## Table of crystals that contain palladium with density of states near the Fermi level, degree of spin polarisation near the Fermi level, net spin moment per atom and Fermi velocity

Below are 6 crystals that contain palladium. Their density of states near the Fermi level, degree of spin polarisation near the Fermi level, net spin moment per atom and Fermi velocity were calculated with rSCAN. The program was VASP 6.6.1. The crystal structures were relaxed beforehand with PBE.

| crystal | structure | DOS within 0.2 eV of the Fermi level (states/eV per atom) | degree of spin polarisation (%) | net moment per atom (μB) | mean Fermi velocity (×10⁵ m/s) |
|---|---|---|---|---|---|
| Ni2Pd | Immm | 1.34 | 79 | 0.63 | 2.736 |
| Fe2CoPd | P-6m2 | 1.13 | 75 | 2.01 | 2.614 |
| CoPd | R-3m | 1.10 | 76 | 1.14 | 3.634 |
| Co3Pd | R-3m | 0.93 | 70 | 1.51 | 3.313 |
| Co3Pd | P-6m2 | 0.82 | 66 | 1.49 | 3.549 |
| Mn2CoPd | P-6m2 | 0.35 | 10 | 2.45 | 6.131 |

The degree of spin polarisation near the Fermi level and the net spin moment per atom tend to move in opposite directions. There may be exceptions. An exception is Fe2CoPd. Its degree of spin polarisation near the Fermi level of 75 % is higher than the 66 % of Co3Pd (P-6m2). Its net spin moment per atom of 2.01 μB is larger than the 1.49 μB of Co3Pd (P-6m2). No crystal in the table has a net spin moment per atom above that of Mn2CoPd, which is 2.45 μB. No crystal has one below that of Ni2Pd, which is 0.63 μB.